### Calculated ionisation energy, minimum direct gap and electron affinity of films that contain aluminium

Here we compare 6 films that contain aluminium in terms of their ionisation energy, minimum direct gap and electron affinity. The values were computed with PBE+D3(BJ), using SIESTA 5.4.2. The geometries used here come from an earlier relaxation with LDA.

| crystal | crystal structure | film | ionisation energy (eV) | minimum direct gap (eV) | electron affinity (eV) |
|---|---|---|---|---|---|
| Al3In2As3P2(11-20) | R3m | 8.1 Å | 5.2 | 1.538 | 3.991 |
| AlB3As2P2(11-20) | R3m | 3.4 Å | 5.4 | 1.561 | 3.987 |
| AlAs(10-10) | wurtzite | 6.9 Å | 5.3 | 1.861 | 3.672 |
| Al3GaSbAs3(010) | Cm | 4.1 Å | 5.2 | 1.883 | 3.526 |
| AlP(10-10) | wurtzite | 16.6 Å | 5.5 | 1.924 | 3.734 |
| AlGaO3(11-20) | R3c | 9.7 Å | 7.0 | 2.401 | 4.584 |

There is a general tendency for the ionisation energy to be higher where the minimum direct gap is larger. A counterexample is provided by Al3GaSbAs3(010) and AlB3As2P2(11-20). With a minimum direct gap of 1.883 eV, Al3GaSbAs3(010) lies above AlB3As2P2(11-20) at 1.561 eV, but its ionisation energy, at 5.2 eV, is lower than the 5.4 eV found for AlB3As2P2(11-20).